Point defects in crystals that contain zinc: maximum gap near the Fermi level and substitution energy

Each row of the table is one of 11 point defects in crystals that contain zinc. The columns give the maximum gap near the Fermi level and substitution energy. These are results of PBE calculations in Quantum ESPRESSO 7.5.

```
crystal	crystal structure	defect	max. gap near the Fermi level (eV)	substitution energy (eV)
Mg2Zn5O7	R3m	Ag-doped, cell of 42 atoms	0.901	3.8
Li2Zn2AsP	R3m	C-doped, +1.2% biaxial strain in the (0001) plane, cell of 24 atoms	0.489	3.7
ZnCd2SeS2	P3m1	Ga-doped, cell of 24 atoms	0.246	0.8
ZnCdTe2	R3m	I-doped, cell of 28 atoms	0.642	0.7
LaZnPO	P4/nmm	Al-doped, −2.4% biaxial strain in the (001) plane, cell of 32 atoms	0.762	0.3
Zn3CdO4	P3m1	Li-doped, cell of 32 atoms	0.599	0.3
ZnS	P6_3mc	Se-doped, cell of 48 atoms	1.940	0.3
ZnSiN2	R3m	Ga-doped, cell of 28 atoms	0.771	0.3
MgZn3O4	I-42m	Ga-doped, cell of 32 atoms	1.174	-0.1
ZnCd2S3	P3m1	Mg-doped, cell of 24 atoms	1.325	-1.6
ZnGeO3	R-3	Mg-doped, cell of 40 atoms	2.292	-2.9
```

The highest substitution energy in the table belongs to Ag-doped Mg2Zn5O7, at 3.8 eV. The lowest belongs to Mg-doped ZnGeO3, at −2.9 eV. The substitution energy and the maximum gap near the Fermi level tend to move in opposite directions. There may be exceptions. Compare Ag-doped Mg2Zn5O7 with Li-doped Zn3CdO4. Ag-doped Mg2Zn5O7 has a substitution energy of 3.8 eV, Li-doped Zn3CdO4 one of 0.3 eV. Still, Ag-doped Mg2Zn5O7 has a larger maximum gap near the Fermi level, with 0.901 eV against 0.599 eV. Defects are treated as neutral. The reference for exchanged atoms is the pure elements.